We calculated minimum direct gap and ionisation energy for 13 films with (11-20) faces. The runs used PBEsol+D3(BJ) in GPAW. Results are in the table. The crystal structures were relaxed beforehand with PBE.

| crystal | crystal structure | film | minimum direct gap (eV) | ionisation energy (eV) |
|---|---|---|---|---|
| SiPbC2(11-20) | R3m | 3.4 Å | 0.7 | 4.9 |
| AlBAs2(11-20) | R3m | 16.7 Å | 0.7 | 4.6 |
| GaInSbAs(11-20) | R3m | 8.8 Å | 0.8 | 4.8 |
| CaAl2Ge2(11-20) | P-3m1 | 4.2 Å | 0.9 | 4.4 |
| CdHgTeS(11-20) | P3m1 | 8.9 Å | 1.1 | 5.6 |
| ZnSiN2(11-20) | R3m | 6.1 Å | 1.5 | 5.7 |
| HgGeAsN(11-20) | P3m1 | 3.9 Å | 1.8 | 5.2 |
| HgZnTe2(11-20) | R3m | 4.5 Å | 1.8 | 5.3 |
| GaP(11-20) | wurtzite | 9.7 Å | 1.9 | 5.5 |
| AlP(11-20) | wurtzite | 7.8 Å | 1.9 | 5.9 |
| Cd3TeSeS(11-20) | P3m1 | 4.4 Å | 1.9 | 5.8 |
| Zn2SeS(11-20) | P3m1 | 9.9 Å | 2.0 | 6.0 |
| GaAlN2(11-20) | P3m1 | 6.3 Å | 2.2 | 5.9 |

For crystals that contain arsenic (3 of them), the average minimum direct gap is 1.1 eV. For the others it is 1.6 eV. Sorting by minimum direct gap roughly sorts by ionisation energy too. A larger minimum direct gap mostly means a higher ionisation energy. An exception: CaAl2Ge2(11-20) has a larger minimum direct gap than SiPbC2(11-20) (0.9 eV, 0.7 eV), but a lower ionisation energy (4.4 eV, 4.9 eV).